Calculated density and longitudinal speed of sound of crystals of three elements

Calculated with MACE-MPA-0 in MACE, the density and longitudinal speed of sound of 9 crystals of three elements are collected in the table below.

```
crystal   structure  density (g/cm³)  longitudinal speed of sound (km/s)
LiTaRu2     Heusler             11.3                                4.96
GdGa3O6          R3              6.9                                5.84
AlGaBi2        P3m1              6.5                                3.22
GaFe2Si       P-6m2              6.2                                6.19
NbAlO4       I4_1/a              5.0                                6.80
Si3Ge3N8         R3              4.6                                9.02
CdGeP2        I-42d              4.4                                4.70
ScFeO3          R32              4.3                                7.80
Al4Sb3As      P-43m              4.0                                4.75
```

Between the density and the longitudinal speed of sound, no clear relation can be seen in these results.